Calculated elastic constant C13 and elastic constant C12 of crystals of space group P6_3/mmc that contain molybdenum

For 9 crystals of space group P6_3/mmc that contain molybdenum, the elastic constant C13 and elastic constant C12 below were computed with PET-OMat-S using UPET 0.3.1.

```
crystal  C13 (GPa)  C12 (GPa)
Co2Mo          123     117.63
AlMoN2         127     124.34
AlMo4C3        146     125.35
ScMoC2         148      87.30
Ni2Mo          157     161.31
NbMoN2         175     197.22
Mn2Mo          186     194.05
WMo2N3         217     217.70
CrMoC2         226     169.35
```

- The elastic constant C13 is highest for CrMoC2, at 226 GPa, and lowest for Co2Mo, at 123 GPa.
- The elastic constant C13 mostly rises with the elastic constant C12: a higher elastic constant C12 tends to come with a higher elastic constant C13.
- AlMoN2 goes against this: its elastic constant C12 is higher than that of ScMoC2 (124.34 GPa against 87.30 GPa), yet its elastic constant C13 is lower (127 GPa against 148 GPa).